### Crystals that contain nitrogen and their band gaps

For 11 crystals that contain nitrogen I have computed the band gaps with PBE, using SIESTA 5.4.2. The results are collected in the table below. The crystal structures used here had previously been relaxed with PBEsol. The mean atomic mass in the table is not a result of the calculations. It follows directly from the chemical formula.

\begin{tabular}{lrrr}
\hline
crystal & structure & band gap (eV) & mean atomic mass (u) \\
\hline
Nb7MoN8 & Pmmm & 0.000 & 54 \\
Sc3Al2N5 & R-3m & 0.441 & 26 \\
Ta2CN & Imm2 & 0.000 & 97 \\
Hf2MoN3 & I4/mmm & 0.000 & 82 \\
AlB5N6 & R3 & 5.295 & 14 \\
Ga3InN4 & Pm-3m & 0.000 & 48 \\
Sc6InN7 & R-3m & 0.248 & 34 \\
Si3Ge3N8 & R3 & 3.010 & 30 \\
MgSiN2 & Pna2\_1 & 4.205 & 20 \\
ZrTi5N6 & C2/m & 0.000 & 35 \\
AlB2N3 & P3m1 & 3.140 & 15 \\
\hline
\end{tabular}

I find that band gap and mean atomic mass tend to move in opposite directions: where the band gap is larger, the mean atomic mass is usually lower. A counterexample: Si3Ge3N8 (band gap 3.010 eV, mean atomic mass 30 u) and Sc3Al2N5 (band gap 0.441 eV, mean atomic mass 26 u). The band gap of Si3Ge3N8 is larger, yet its mean atomic mass is higher. Averaged over the 3 crystals that contain aluminium, the band gap is 2.959 eV. For the remaining crystals the mean is 0.933 eV.

Band gaps calculated with PBE are usually smaller than measured ones.